## Table of effective electron mass and mean nearest-neighbour distance for crystals of three elements

We calculate the effective electron mass and mean nearest-neighbour distance of 15 crystals of three elements with PBEsol in Quantum ESPRESSO, and the table below gives the results.

| crystal | electron mass (mₑ) | mean nearest-neighbour distance (Å) |
|---|---|---|
| Zn3Te2S (P3m1) | 0.11 | 2.471 |
| Au3AsS3 (R3c) | 0.30 | 2.314 |
| Mg2SeS (P4/mmm) | 0.31 | 2.659 |
| ScAl3N4 (Cm) | 0.31 | 1.912 |
| AlGa2P3 (P6_3mc) | 0.33 | 2.357 |
| AlGaO3 (R3) | 0.33 | 1.883 |
| B12SbP (R3m) | 0.34 | 1.790 |
| SnSb2O6 (P-31m) | 0.35 | 2.069 |
| Mg2BrCl3 (P-6m2) | 0.36 | 2.442 |
| PbZrO3 (Pnma) | 0.39 | 2.184 |
| ZnPb3Se4 (P3m1) | 0.44 | 2.698 |
| Ba3Bi2O6 (I4/mmm) | 0.60 | 2.314 |
| CsRb3O4 (C2) | 0.63 | 2.145 |
| NaClO3 (P2_1/m) | 2.49 | 1.693 |
| FeAsS (P2_1/c) | 2.81 | 2.223 |

NaClO3 gives the smallest mean nearest-neighbour distance we find in this table, 1.693 Å, while ZnPb3Se4 gives the largest mean nearest-neighbour distance, 2.698 Å. Sorting by mean nearest-neighbour distance leaves the effective electron mass without a clear pattern. The mean nearest-neighbour distance of PbZrO3 is 2.184 Å and that of FeAsS is 2.223 Å, almost the same, yet the effective electron mass differs clearly, 0.39 mₑ against 2.81 mₑ.